# Calculated minimum optical phonon frequency, elastic constant C33 and elastic constant C13 of crystals of three elements

The table lists the minimum optical phonon frequency, elastic constant C33 and elastic constant C13 of 10 crystals of three elements, calculated with PBEsol in the unnamed plane-wave code.

```
crystal            min. optical phonon at Γ (cm⁻¹)  C33 (GPa)  C13 (GPa)
NbVC (I-4m2)                                   181      262.0      121.3
Sc2PSe (R-3m)                                  177      158.8       62.9
YInO3 (R3c)                                    137      175.3      102.0
TiVGe (I4/mmm)                                 132      325.2      100.0
TaCrN (P4/nmm)                                 108      552.9      151.4
Fe6AuPt (P4/mmm)                                93      243.0      173.4
Ba3Lu2O6 (I4/mmm)                               51      147.3       61.5
Tl3SbSe3 (R3m)                                  28       29.6       18.9
Hg2SeS (I-42d)                                  20       66.1       50.5
Cs2Ge2O3 (R-3m)                                -42       30.1        4.7
```

A higher elastic constant C33 is mostly accompanied by a higher minimum optical phonon frequency in this table. One deviation concerns TaCrN and Sc2PSe: with 552.9 GPa against 158.8 GPa, TaCrN has the higher elastic constant C33, yet its minimum optical phonon frequency, 108 cm⁻¹, is lower than the 177 cm⁻¹ of Sc2PSe. With 181 cm⁻¹, the minimum optical phonon frequency of NbVC is the highest in the set. With -42 cm⁻¹, that of Cs2Ge2O3 is the lowest.

In this table, a negative frequency represents an imaginary frequency, which shows that the structure is not stable in this configuration.